The table below lists the density, band gap, formation energy and effective electron mass of 10 crystals of space group Cm, all of which were calculated with r2SCAN in VASP.

| crystal | density (g/cm³) | band gap (eV) | formation energy (eV/atom) | electron mass (mₑ) |
|---|---|---|---|---|
| Ga5InAs5P | 5.2 | 0.87 | -0.44 | 0.053 |
| Ga4InP5 | 4.3 | 1.78 | -0.48 | 0.308 |
| ZnCdHgSe3 | 6.3 | 0.56 | -0.60 | 0.059 |
| Zn4Be2Cd3Hg3S12 | 5.2 | 1.18 | -0.70 | 0.171 |
| MgSnS3 | 3.6 | 1.22 | -0.83 | 0.993 |
| Ga4As3F3 | 5.0 | 1.32 | -1.32 | 0.105 |
| Zr3Hf3S2N6O | 8.0 | 1.57 | -2.04 | 0.579 |
| MgZn2O3 | 4.7 | 1.96 | -2.09 | 0.261 |
| Hf2GeSnO8 | 7.0 | 3.18 | -2.77 | 0.468 |
| LaY2Al3O9 | 4.9 | 2.62 | -3.42 | 1.110 |

The two ends of the range of effective electron mass are LaY2Al3O9, with the largest effective electron mass of 1.110 mₑ, and Ga5InAs5P, with the smallest effective electron mass of 0.053 mₑ. Crystals with a larger effective electron mass tend to have a larger band gap as well, although this is a general tendency and not a strict rule. An example that breaks the trend is MgSnS3, whose effective electron mass of 0.993 mₑ is larger than the 0.261 mₑ of MgZn2O3, but whose band gap of 1.22 eV is smaller than the 1.96 eV of MgZn2O3. A mean effective electron mass of 0.155 mₑ is found for the 3 crystals that contain gallium, against 0.520 mₑ for all the others.

It should be kept in mind that calculations of this kind do not show whether all of these crystals can actually be made, and some of them exist only on paper.